Using r2SCAN+D3(BJ) as implemented in VASP 6.6.1, the maximum gap near the Fermi level and maximum shift of a host atom were computed for 8 oxygen vacancies. The table summarizes these values.

| crystal | crystal structure | defect | max. gap near the Fermi level (eV) | max. shift of a host atom (Å) |
|---|---|---|---|---|
| ZnCdH4O4 | P2/m | O vacancy (1-fold site), cell of 29 atoms | 3.179 | 1.0 |
| Al2CdSnO6 | P-3m1 | O vacancy (next to 1 Al), cell of 29 atoms | 0.749 | 0.7 |
| AgNO2 | Imm2 | O vacancy, cell of 31 atoms | 0.600 | 0.6 |
| SbOF | Pnma | O vacancy, cell of 23 atoms | 1.877 | 0.3 |
| BiClO | P4/nmm | O vacancy, cell of 23 atoms | 2.078 | 0.3 |
| BiC2O3 | C2/m | O vacancy (5-fold site), cell of 35 atoms | 1.569 | 0.2 |
| BaP2H4O4 | Ccce | O vacancy, cell of 43 atoms | 3.989 | 0.2 |
| MgSn3O4 | I4mm | O vacancy, cell of 31 atoms | 0.700 | 0.1 |

Sorting the crystals by maximum shift of a host atom reveals no consistent pattern in their maximum gap near the Fermi level. Among the crystals in the table, the O vacancy in BaP2H4O4 has the largest maximum gap near the Fermi level, at 3.989 eV, and the O vacancy in AgNO2 the smallest, at 0.600 eV.